## Arsenic-doped crystals that contain carbon compared by distance to the site's neighbours and change in volume per atom

The table lists the distance to the site's neighbours and change in volume per atom of 17 arsenic-doped crystals that contain carbon, calculated with PET-MAD-S 1.6 in UPET.

| crystal | crystal structure | defect | mean distance to neighbours (Å) | change in volume (%) |
|---|---|---|---|---|
| Ge3C2S2 | P3 | As-doped, cell of 28 atoms | 2.4099 | -1.014 |
| Ti4AlGeC2 | P-6m2 | As-doped, cell of 32 atoms | 2.8825 | -0.378 |
| Si5Ge3C2 | Cm | As-doped, cell of 30 atoms | 2.3463 | -0.241 |
| Si4Ge3C | Amm2 | As-doped, cell of 32 atoms | 2.3699 | -0.224 |
| Si4GeC3 | Amm2 | As-doped, cell of 32 atoms | 2.2337 | -0.144 |
| Si6GeC | R3 | As-doped, cell of 32 atoms | 2.2735 | -0.010 |
| Si3Ge4C | R3m | As-doped, cell of 32 atoms | 2.3984 | 0.023 |
| Si2Ge3C | Cm | As-doped, cell of 36 atoms | 2.0336 | 0.149 |
| Mo4BP2C | P-3m1 | As-doped, cell of 32 atoms | 2.6003 | 0.730 |
| TiWPC | P-6m2 | As-doped, cell of 32 atoms | 2.5551 | 0.764 |
| TiAl3C3 | P6_3/mmc | As-doped, cell of 42 atoms | 2.4008 | 2.886 |
| In2CS | P3m1 | As-doped, cell of 36 atoms | 2.5973 | 2.946 |
| Ba2Ag2CS | P-6m2 | As-doped, cell of 24 atoms | 2.9099 | 3.374 |
| Si4SnC5 | R3m | As-doped, cell of 40 atoms | 2.2372 | 3.408 |
| Ti3CN2 | C2/m | As-doped, cell of 36 atoms | 2.3487 | 3.722 |
| In2CO | P-6m2 | As-doped, cell of 32 atoms | 2.5610 | 4.256 |
| SiC | Imm2 | As-doped, cell of 30 atoms | 2.2899 | 5.028 |

Sorting by change in volume per atom does not sort the crystals by distance to the site's neighbours in any clear way. Split the table: 8 crystals contain germanium, with a mean change in volume per atom of -0.230 %. The others average 3.013 %. At 5.028 %, the change in volume per atom of As-doped SiC is the largest. At -1.014 %, that of As-doped Ge3C2S2 is the smallest.